### Ionisation energy, band gap, surface energy and mean nearest-neighbour distance of films with (11-20) faces

Using VASP 6.6.1, I obtained the ionisation energy, band gap, surface energy and mean nearest-neighbour distance of 18 films with (11-20) faces at the PBE level. These calculated values are listed in the table.

| crystal | crystal structure | film | ionisation energy (eV) | band gap (eV) | surface energy (J/m²) | mean nearest-neighbour distance (Å) |
|---|---|---|---|---|---|---|
| AlGa2P3(11-20) | P3m1 | 7.8 Å | 5.51 | 1.34 | 0.8 | 2.3535 |
| AlGa2Sb3(11-20) | P3m1 | 4.4 Å | 4.92 | 1.08 | 0.4 | 2.6452 |
| Zn3Cd2TeS4(11-20) | R3m | 6.1 Å | 5.61 | 1.76 | 0.2 | 2.3911 |
| Ga4InSb5(11-20) | R3m | 4.5 Å | 4.83 | 0.96 | 0.3 | 2.6678 |
| Al4SbAs2P(11-20) | P3m1 | 8.2 Å | 5.18 | 1.36 | 0.5 | 2.4404 |
| B2PN(11-20) | P3m1 | 4.3 Å | 5.41 | 0.20 | 0.4 | 1.6012 |
| MgSiO3(11-20) | R3c | 4.9 Å | 6.26 | 3.21 | 1.0 | 1.7858 |
| CaAl2Si2(11-20) | P-3m1 | 8.3 Å | 3.92 | 0.44 | 0.9 | 2.5830 |
| Ga3Sb2As(11-20) | P3m1 | 4.3 Å | 4.95 | 1.08 | 0.4 | 2.5449 |
| MgZn4Te5(11-20) | R3m | 8.8 Å | 5.34 | 1.84 | 0.2 | 2.6455 |
| La2WO6(11-20) | R-3 | 6.4 Å | 5.77 | 3.22 | 0.6 | 2.0036 |
| Mg3ZnO4(11-20) | P3m1 | 8.2 Å | 5.43 | 2.25 | 1.2 | 1.9426 |
| ScInCdO4(11-20) | R3m | 8.7 Å | 5.47 | 1.44 | 0.9 | 2.1023 |
| Ga2In3As4P(11-20) | R3m | 6.3 Å | 5.01 | 0.52 | 0.5 | 2.5254 |
| AlInSbP(11-20) | R3m | 4.3 Å | 5.34 | 1.64 | 0.3 | 2.4744 |
| SrIn2P2(11-20) | P6_3/mmc | 4.1 Å | 3.69 | 0.71 | 0.5 | 2.5987 |
| AlBN2(11-20) | R3m | 8.6 Å | 5.03 | 2.46 | 1.1 | 1.5984 |
| BN(11-20) | wurtzite | 6.4 Å | 6.47 | 3.60 | 2.2 | 1.4962 |

The ionisation energy and the mean nearest-neighbour distance broadly run against each other in this table. A higher ionisation energy usually comes with a smaller mean nearest-neighbour distance. An exception is Zn3Cd2TeS4(11-20): its ionisation energy of 5.61 eV is higher than that of AlBN2(11-20) (5.03 eV), but its mean nearest-neighbour distance is larger, 2.3911 Å compared with 1.5984 Å. I find a clear difference in mean nearest-neighbour distance between Mg3ZnO4(11-20) and AlInSbP(11-20), 1.9426 Å against 2.4744 Å, even though their ionisation energies are close at 5.43 eV and 5.34 eV.